The table lists ionisation energy and minimum direct gap for 7 sheets that contain oxygen, calculated with r2SCAN+D4 in VASP. All structures used here come from a prior relaxation with PBE+D3(BJ).

```
crystal             form  ionisation energy (eV)  minimum direct gap (eV)
MgH2O2          3 layers                   4.739                     4.14
CaCdH4O4        3 layers                   4.849                     3.38
SI2O6           2 layers                   7.619                     2.44
Bi4BrCl3O4  single layer                   7.689                     3.11
BiClO       single layer                   7.767                     3.92
AlOF            2 layers                   8.393                     6.51
LiIO4           4 layers                   8.868                     2.32
```

The ionisation energy ranges from 4.739 eV for MgH2O2 up to 8.868 eV for LiIO4. Knowing the ionisation energy of a crystal in this table tells little about its minimum direct gap.